Table lists 16 crystals of space group P3m1 with bulk modulus and minimum optical phonon frequency, calculated with LDA in SIESTA.

| crystal | bulk modulus (GPa) | min. optical phonon at Γ (cm⁻¹) |
|---|---|---|
| Li4I3Cl | 16.71 | 28 |
| LiInTe2 | 27.42 | 24 |
| Al4Se3S | 33.53 | 22 |
| LiInS2 | 41.69 | 59 |
| Zr2SeS3 | 44.62 | 34 |
| LiGaS2 | 48.30 | 76 |
| LiAlS2 | 48.68 | 78 |
| Al2InSb2As | 55.89 | 36 |
| Mg2ZnAsP | 69.77 | 128 |
| AlGa3SbP3 | 74.12 | 44 |
| In2CS | 77.62 | 66 |
| CdCu3S4 | 94.75 | 34 |
| AlGaPN | 111.50 | 110 |
| MgSnN2 | 121.42 | 124 |
| CdAu3Sn | 128.49 | 63 |
| InAlN2 | 163.78 | 144 |

Where the minimum optical phonon frequency is higher, the bulk modulus is mostly higher too. LiGaS2 vs CdCu3S4: the minimum optical phonon frequency of LiGaS2 is higher (76 cm⁻¹ vs 34 cm⁻¹), its bulk modulus lower (48.30 GPa vs 94.75 GPa). Contrary to the trend.

One more deviation concerns Mg2ZnAsP and CdAu3Sn. Of the two, Mg2ZnAsP has the higher minimum optical phonon frequency, 128 cm⁻¹ to 63 cm⁻¹. Its bulk modulus (69.77 GPa) is nevertheless lower than that of CdAu3Sn (128.49 GPa). Of all entries, InAlN2 has the highest minimum optical phonon frequency and Al4Se3S the lowest (144 cm⁻¹ and 22 cm⁻¹).